CP2K calculations at the LDA level were carried out for 12 crystals of space group Cm, and the resulting volume per atom, density and band gap are tabulated below. The mean atomic mass given in the table is derived from the formula, not from the calculations.

| crystal | mean atomic mass (u) | volume per atom (Å³) | density (g/cm³) | band gap (eV) |
|---|---|---|---|---|
| Zr3GeSn2 | 97 | 20.758 | 7.78 | 0.000 |
| Mo4Se5S3 | 73 | 18.691 | 6.48 | 0.746 |
| Ga4Te3Se3 | 90 | 24.157 | 6.18 | 0.000 |
| Ge5Te2Se2S | 81 | 22.799 | 5.89 | 0.294 |
| Sn3Se4S2 | 82 | 23.591 | 5.76 | 0.372 |
| Ga6Sb5As | 92 | 26.842 | 5.68 | 0.000 |
| InAlN2 | 42 | 12.453 | 5.66 | 1.650 |
| Zn2AlAgSO3 | 43 | 13.305 | 5.39 | 0.433 |
| Mg2ZnCd2O5 | 42 | 13.135 | 5.29 | 0.753 |
| GeAs2Te2S2 | 77 | 24.789 | 5.18 | 0.000 |
| Al5GaP3N3 | 28 | 14.505 | 3.24 | 0.389 |
| Si13Ge | 31 | 19.706 | 2.63 | 0.506 |

Crystals with a larger band gap tend to have a smaller volume per atom. This tendency is not followed by Mo4Se5S3 and Zn2AlAgSO3. Although Mo4Se5S3 has the larger band gap (0.746 eV against 0.433 eV), its volume per atom is larger (18.691 Å³ against 13.305 Å³). When the 3 crystals that contain aluminium are taken separately, their mean band gap is 0.824 eV, against 0.297 eV for all others.

LDA usually gives volumes slightly below the measured values. The densities are accordingly slightly too high.